Results for crystals of space group P6_3/mmc: volume per atom and density

The table below lists the volume per atom and density of 11 crystals of space group P6_3/mmc. All values were calculated with PET-OMAD-S in UPET 0.3.1.

| crystal | volume per atom (Å³) | density (g/cm³) |
|---|---|---|
| Ta3Sn | 18.4 | 14.9 |
| MgAg3 | 17.0 | 8.5 |
| GaCu3 | 12.0 | 9.0 |
| TaN | 10.6 | 15.2 |
| MgWN2 | 9.6 | 10.2 |
| LuAlO3 | 11.3 | 7.4 |
| TiMn2 | 12.2 | 7.2 |
| Ir5B4 | 11.0 | 16.9 |
| Na2AgSn | 25.5 | 4.4 |
| NbSnS2 | 20.4 | 5.6 |
| Mg2Sn | 22.4 | 4.1 |

As a rule, a higher density goes with a smaller volume per atom, though the rule need not hold for every pair. Compare Ta3Sn with LuAlO3. The density is 14.9 g/cm³ for Ta3Sn and 7.4 g/cm³ for LuAlO3. The volume per atom, however, is 18.4 Å³ for Ta3Sn and 11.3 Å³ for LuAlO3, so it is larger for Ta3Sn. The higher density of Ta3Sn compared with LuAlO3 comes from its heavier atoms. Their mean mass is 165.4 u, against 50.0 u for LuAlO3. This outweighs the larger volume per atom of Ta3Sn. The volume per atom ranges from 9.6 Å³ for MgWN2 to 25.5 Å³ for Na2AgSn.